The 9 crystals that contain niobium below are listed with their elastic constant C44 and elastic constant C11, computed by HSE06 in the unnamed plane-wave code.

\begin{tabular}{lrrr}
\hline
crystal & structure & C44 (GPa) & C11 (GPa) \\
\hline
NbCu6Mo & P4/mmm & 112.7 & 288.9 \\
TaNbN & P4/nmm & 97.5 & 478.8 \\
Rb2KNb3O9 & P3m1 & 21.1 & 201.3 \\
NbGe2 & P6\_222 & 118.9 & 306.6 \\
Nb2Ru & I4/mmm & 74.4 & 338.1 \\
Nb6CoRh & Pm-3 & 71.0 & 427.4 \\
NbAlCu2 & P4/mmm & 118.8 & 209.1 \\
NbAl5Rh4 & P4/mmm & 128.2 & 363.3 \\
NbPt2 & I4/mmm & 96.1 & 323.3 \\
\hline
\end{tabular}

Of the crystals listed, NbAl5Rh4 has the highest elastic constant C44 (128.2 GPa) and Rb2KNb3O9 the lowest (21.1 GPa). No trend linking elastic constant C11 to elastic constant C44 is evident in the data.